**Computed surface energy and mean nearest-neighbour distance for films with (001) faces that contain fluorine**

Here are 6 films with (001) faces that contain fluorine, each with its surface energy and mean nearest-neighbour distance. The numbers come from calculations with SevenNet-l3i5, run in SevenNet.

```json
[
  {"crystal": "Sr2NF(001)", "crystal structure": "Fd-3m", "film": "13.2 Å", "surface energy (J/m²)": 0.411, "mean nearest-neighbour distance (Å)": 2.595},
  {"crystal": "VF2(001)", "crystal structure": "rutile", "film": "4.9 Å", "surface energy (J/m²)": 1.023, "mean nearest-neighbour distance (Å)": 2.027},
  {"crystal": "MgF2(001)", "crystal structure": "Pa-3", "film": "9.9 Å", "surface energy (J/m²)": 0.701, "mean nearest-neighbour distance (Å)": 1.983},
  {"crystal": "NaF(001)", "crystal structure": "rock salt", "film": "11.7 Å", "surface energy (J/m²)": 0.276, "mean nearest-neighbour distance (Å)": 2.339},
  {"crystal": "PdF2(001)", "crystal structure": "rutile", "film": "5.2 Å", "surface energy (J/m²)": 0.516, "mean nearest-neighbour distance (Å)": 2.038},
  {"crystal": "RbF(001)", "crystal structure": "rock salt", "film": "11.5 Å", "surface energy (J/m²)": 0.161, "mean nearest-neighbour distance (Å)": 2.822}
]
```

As a rule, the surface energy is lower where the mean nearest-neighbour distance is larger. Sr2NF(001) and NaF(001) break the pattern. The mean nearest-neighbour distance of Sr2NF(001), 2.595 Å, is larger than the 2.339 Å of NaF(001). Even so, its surface energy is higher: 0.411 J/m² against 0.276 J/m². VF2(001) and PdF2(001) have nearly the same mean nearest-neighbour distance, 2.027 Å and 2.038 Å. Their surface energy differs clearly, 1.023 J/m² against 0.516 J/m².